## Crystals of three elements and their computed basal-plane lattice thermal conductivity at 300 K, basal-plane thermal expansion coefficient at 300 K and formation energy

The values of basal-plane lattice thermal conductivity at 300 K, basal-plane thermal expansion coefficient at 300 K and formation energy below were calculated, not measured. They cover 17 crystals of three elements and were obtained with PBEsol in VASP.

```
crystal,basal-plane lattice thermal conductivity at 300 K (W/(m K)),basal-plane thermal expansion coefficient at 300 K (×10⁻⁶/K),formation energy (eV/atom)
ZnGeN2 (R-3m),7,11.62,0.0552
Ga3SbP2 (P3m1),23,5.52,-0.2366
AlAgO2 (P6_3/mmc),46,9.01,-2.0621
BaTiO3 (R3m),6,7.67,-3.2215
Ca2PBr (R-3m),3,16.95,-1.6368
ScCuS2 (P3m1),6,9.94,-1.3461
SrZn2As2 (P-3m1),6,12.37,-0.6530
MgPb2Se3 (P-3m1),1,15.91,-0.7455
Sr2PI (R-3m),2,15.26,-1.5211
KScO2 (R-3m),11,11.36,-2.8622
Sc2InN3 (I4/mmm),19,9.09,-1.3038
AlIn2N3 (P-3m1),7,10.85,-0.2564
SrZn2N2 (P-3m1),9,10.96,-0.3954
Cd2SeS (P3m1),8,4.09,-0.5820
BaMg2Sb2 (P-3m1),6,11.78,-0.7806
MgCdSe2 (R-3m),2,18.50,-0.8469
CaMg2N2 (P-3m1),14,8.43,-0.9156
```

The basal-plane thermal expansion coefficient at 300 K and the basal-plane lattice thermal conductivity at 300 K tend to move in opposite directions. The tendency does not hold for KScO2 and BaTiO3. KScO2 has a larger basal-plane thermal expansion coefficient at 300 K (11.36 ×10⁻⁶/K vs. 7.67 ×10⁻⁶/K). Its basal-plane lattice thermal conductivity at 300 K is nonetheless higher (11 W/(m K) vs. 6 W/(m K)). AlAgO2 and Cd2SeS form one more exception. AlAgO2 has the larger basal-plane thermal expansion coefficient at 300 K of the two, 9.01 ×10⁻⁶/K against 4.09 ×10⁻⁶/K. Its basal-plane lattice thermal conductivity at 300 K is higher all the same, 46 W/(m K) against 8 W/(m K). A similar basal-plane thermal expansion coefficient at 300 K does not mean a similar basal-plane lattice thermal conductivity at 300 K. AlAgO2 and Sc2InN3 have 9.01 ×10⁻⁶/K and 9.09 ×10⁻⁶/K, but 46 W/(m K) and 19 W/(m K). Of all entries, MgCdSe2 has the largest basal-plane thermal expansion coefficient at 300 K (18.50 ×10⁻⁶/K). Cd2SeS has the smallest (4.09 ×10⁻⁶/K).